Calculated quantities: band gaps. Set: 6 crystals of space group R3m. Method: MS2. Program: GPAW 26.7.0. The geometries are those obtained from an earlier relaxation with PBEsol. The mean atomic mass is not a calculated result. It follows directly from the chemical formula.

\begin{tabular}{lrr}
\hline
crystal & band gap (eV) & mean atomic mass (u) \\
\hline
TaSiC2 & 0.0 & 58 \\
HfFe2MoSb2 & 0.6 & 105 \\
Al2AsP & 1.7 & 40 \\
In2AsP & 0.4 & 84 \\
Ga2AsP & 1.5 & 61 \\
NbSiC2 & 0.0 & 36 \\
\hline
\end{tabular}

The band gap falls step by step along Al2AsP 1.7 eV, Ga2AsP 1.5 eV, In2AsP 0.4 eV, where only one element changes, each time to the element below it in the same group. Sorting the entries by mean atomic mass does not produce any recognizable order in band gap. Averaged over the 3 crystals that contain phosphorus, the band gap is 1.2 eV. Averaged over the rest, it is 0.2 eV.